For 15 films with (11-20) faces, the ionisation energy, mean nearest-neighbour distance and band gap were calculated with PBEsol in VASP. The results are listed in the table below.

<table>
<tr><th>crystal</th><th>crystal structure</th><th>film</th><th>ionisation energy (eV)</th><th>mean nearest-neighbour distance (Å)</th><th>band gap (eV)</th></tr>
<tr><td>MgZn2HgS4(11-20)</td><td>P3m1</td><td>9.8 Å</td><td>5.94</td><td>2.34</td><td>1.78</td></tr>
<tr><td>Mg3TeSeS(11-20)</td><td>P3m1</td><td>4.2 Å</td><td>6.19</td><td>2.47</td><td>2.98</td></tr>
<tr><td>Ga2AsN(11-20)</td><td>P3m1</td><td>3.6 Å</td><td>5.34</td><td>1.98</td><td>2.06</td></tr>
<tr><td>MgCd3Te2S2(11-20)</td><td>R3m</td><td>8.7 Å</td><td>5.62</td><td>2.57</td><td>1.55</td></tr>
<tr><td>InAlN2(11-20)</td><td>R3m</td><td>5.0 Å</td><td>4.96</td><td>1.90</td><td>0.53</td></tr>
<tr><td>ScAlTeC(11-20)</td><td>R3m</td><td>15.2 Å</td><td>4.57</td><td>2.13</td><td>0.46</td></tr>
<tr><td>ScGaN2(11-20)</td><td>P3m1</td><td>10.1 Å</td><td>4.39</td><td>1.95</td><td>1.93</td></tr>
<tr><td>Al2O3(11-20)</td><td>R-3c</td><td>7.2 Å</td><td>6.97</td><td>1.82</td><td>3.23</td></tr>
<tr><td>NaSbTeSe(11-20)</td><td>R3m</td><td>10.6 Å</td><td>4.62</td><td>2.80</td><td>0.81</td></tr>
<tr><td>B2CS(11-20)</td><td>R3m</td><td>7.2 Å</td><td>4.77</td><td>1.64</td><td>0.49</td></tr>
<tr><td>InAuTe2(11-20)</td><td>P3m1</td><td>4.5 Å</td><td>5.31</td><td>2.67</td><td>1.44</td></tr>
<tr><td>MgScGaO4(11-20)</td><td>R3m</td><td>4.9 Å</td><td>5.62</td><td>1.93</td><td>3.05</td></tr>
<tr><td>ScAlN2(11-20)</td><td>–</td><td>8 Å, Al at the surface</td><td>3.70</td><td>2.01</td><td>0.62</td></tr>
<tr><td>Pb2SeS(11-20)</td><td>R-3m</td><td>8.5 Å</td><td>4.67</td><td>2.76</td><td>1.14</td></tr>
<tr><td>ScAlO3(11-20)</td><td>R3c</td><td>7.6 Å</td><td>6.59</td><td>1.90</td><td>3.70</td></tr>
</table>

Sorted by band gap, the crystals fall roughly into the same order by ionisation energy. A larger band gap usually comes with a higher ionisation energy. The tendency does not hold for ScGaN2(11-20) and InAlN2(11-20). The band gap of ScGaN2(11-20), 1.93 eV, is larger than that of InAlN2(11-20), 0.53 eV, but its ionisation energy, 4.39 eV, is lower than the 4.96 eV of InAlN2(11-20). Of the crystals in the table, 3 contain oxygen. Their mean ionisation energy is 6.39 eV, against 5.01 eV for the remaining crystals.